## Calculated elastic constant C44, effective hole mass, mean nearest-neighbour distance and effective electron mass of crystals that contain mercury

For 9 crystals that contain mercury, the table gives elastic constant C44, effective hole mass, mean nearest-neighbour distance and effective electron mass. The values come from PBEsol calculations that I run in VASP 6.6.1.

```
crystal      structure  C44 (GPa)  hole mass (mₑ)  mean nearest-neighbour distance (Å)  electron mass (mₑ)
Zn4HgS5            R3m         26             0.5                               2.3368                0.14
Be2HgS3           P3m1         36             0.5                               2.1462                0.23
K4HgAs2           R-3m          5             1.9                               2.9798                0.25
Cd2HgS3           P3m1         15             0.1                               2.5308                0.05
Na4HgAs2          R-3m          5             0.6                               2.7734                0.17
In2HgS4            I-4         23             0.3                               2.4863                0.15
Mg2HgS3           P3m1         15             0.4                               2.4630                0.15
Mg2Cd2HgTe5        R3m         11             0.1                               2.8009                0.06
ZnCdHgS3          P3m1         17             0.2                               2.4260                0.07
```

I see a tendency for the mean nearest-neighbour distance to be smaller in crystals whose elastic constant C44 is higher. Against this tendency, In2HgS4 has a higher elastic constant C44 than Mg2HgS3 (23 GPa against 15 GPa) and yet a larger mean nearest-neighbour distance (2.4863 Å against 2.4630 Å). Of the crystals in the table, 6 contain sulfur. Their mean elastic constant C44 is 22 GPa, against 7 GPa for the others.